# Density, formation energy, lattice parameter a and maximum atomic spin moment of crystals of space group F-43m that contain oxygen

This table covers density, formation energy, lattice parameter a and maximum atomic spin moment for 10 crystals of space group F-43m that contain oxygen. The numbers come from calculations. They were run in VASP with PBEsol.

| crystal | density (g/cm³) | formation energy (eV/atom) | a (Å) | max. spin moment of an atom (μB) |
|---|---|---|---|---|
| CaMgCr4O8 | 4.3 | -2.27 | 8.497 | 2.84 |
| SrMgZrVO6 | 4.8 | -2.76 | 7.873 | 0.83 |
| SrCaNbFeO6 | 5.4 | -2.62 | 7.688 | 0.92 |
| MgCo4NiO8 | 5.7 | -1.35 | 8.023 | 1.19 |
| SrCaFeBiO6 | 6.2 | -1.87 | 8.063 | 2.41 |
| BaCaCoWO6 | 7.0 | -2.35 | 7.895 | 2.59 |
| KEuHfNbO6 | 7.1 | -3.05 | 8.073 | 6.57 |
| BaSrMnWO6 | 7.1 | -2.52 | 8.071 | 4.22 |
| BaSrHfVO6 | 7.2 | -3.15 | 7.983 | 0.91 |
| BaSrNiWO6 | 7.5 | -2.40 | 7.930 | 1.58 |

- The top value of the maximum atomic spin moment belongs to KEuHfNbO6: 6.57 μB. The bottom value belongs to SrMgZrVO6: 0.83 μB.
- Compare the maximum atomic spin moment with the lattice parameter a. Crystals with a larger maximum atomic spin moment mostly have a larger lattice parameter a too. This is a tendency, not a rule.
- BaCaCoWO6 and MgCo4NiO8 break this trend. BaCaCoWO6 has the larger maximum atomic spin moment of the two, 2.59 μB against 1.19 μB. Yet its lattice parameter a is smaller: 7.895 Å against 8.023 Å.